**Maximum zone-centre phonon frequency without LO shift and minimum optical phonon frequency of crystals of two elements**

We calculated the maximum zone-centre phonon frequency without LO shift and minimum optical phonon frequency of 10 crystals of two elements with MACE-MPA-0 in MACE. The table gives the values. The mean atomic mass was derived from the formula of each crystal rather than calculated.

| crystal | max. phonon at Γ, no LO shift (cm⁻¹) | min. optical phonon at Γ (cm⁻¹) | mean atomic mass (u) |
|---|---|---|---|
| NiP (NiAs type) | 305.0 | 36.9 | 45 |
| Au3Bi (Fm-3m) | 78.6 | 58.6 | 200 |
| CoMo (Pmma) | 208.2 | 62.3 | 77 |
| SrAl4 (I4/mmm) | 331.0 | 93.7 | 39 |
| ScP (P6_3/mmc) | 357.5 | 116.8 | 38 |
| MnCo (WC type) | 181.5 | 151.0 | 57 |
| Fe3Sn (Fm-3m) | 225.0 | 166.4 | 72 |
| Ti2Ni (antifluorite) | 204.6 | 173.0 | 51 |
| Li3Pd (Cu3Au type) | 383.4 | 183.2 | 32 |
| LiH (P6_3/mmc) | 930.3 | 306.9 | 4 |

On the whole, the mean atomic mass was lower where the maximum zone-centre phonon frequency without LO shift was higher, although the tendency was not strict. Comparing CoMo with MnCo went against the tendency: the maximum zone-centre phonon frequency without LO shift of CoMo was higher (208.2 cm⁻¹ against 181.5 cm⁻¹), yet its mean atomic mass was higher (77 u against 57 u). Another exception was found for Fe3Sn and Ti2Ni. Although the maximum zone-centre phonon frequency without LO shift of Fe3Sn was higher (225.0 cm⁻¹, compared with 204.6 cm⁻¹ for Ti2Ni), its mean atomic mass of 72 u was higher than the 51 u of Ti2Ni. The maximum zone-centre phonon frequency without LO shift ranged from 78.6 cm⁻¹ for Au3Bi to 930.3 cm⁻¹ for LiH, so these two crystals had the lowest and the highest maximum zone-centre phonon frequency without LO shift in the set.